**Calculated surface energy and mean nearest-neighbour distance of films with (100) faces that contain copper**

Calculations with SevenNet-l3i5 in SevenNet were carried out for 13 films with (100) faces that contain copper, and the resulting surface energy and mean nearest-neighbour distance are collected below.

| crystal | crystal structure | film | surface energy (J/m²) | mean nearest-neighbour distance (Å) |
|---|---|---|---|---|
| Ni2Cu3(100) | C2/m | 10.8 Å | 1.9 | 2.46 |
| Co2Cu(100) | I4/mmm | 3.8 Å | 2.2 | 2.32 |
| CuSe2(100) | Pnnm | 5.0 Å | 0.2 | 2.39 |
| NiCu2(100) | C2/m | 3.8 Å | 1.7 | 2.40 |
| Al2Cu(100) | I4/mcm | 12.0 Å | 1.1 | 2.51 |
| Al2CoCu(100) | Pmn2_1 | 8.3 Å | 1.5 | 2.44 |
| GdAl3Cu(100) | I4mm | 8.3 Å | 1.1 | 2.56 |
| ZrCuSiAs(100) | P4/nmm | 7.3 Å | 1.4 | 2.50 |
| LaCuTeO(100) | P4/nmm | 6.2 Å | 0.5 | 2.43 |
| LaCuSO(100) | P4/nmm | 7.9 Å | 0.6 | 2.28 |
| NiCu6(100) | C2/m | 8.4 Å | 1.5 | 2.49 |
| NiCu5(100) | C2/m | 18.4 Å | 1.2 | 2.53 |
| Ni3Cu(100) | I4/mmm | 3.5 Å | 1.8 | 2.40 |

Within this set, the surface energy cannot be inferred from the mean nearest-neighbour distance, as no clear relation between them is seen. Of the crystals listed, GdAl3Cu(100) has the largest mean nearest-neighbour distance, at 2.56 Å, and LaCuSO(100) the smallest, at 2.28 Å. For CuSe2(100) (2.39 Å) and Ni3Cu(100) (2.40 Å), the mean nearest-neighbour distance is nearly the same, whereas the surface energy is 0.2 J/m² for the former and 1.8 J/m² for the latter.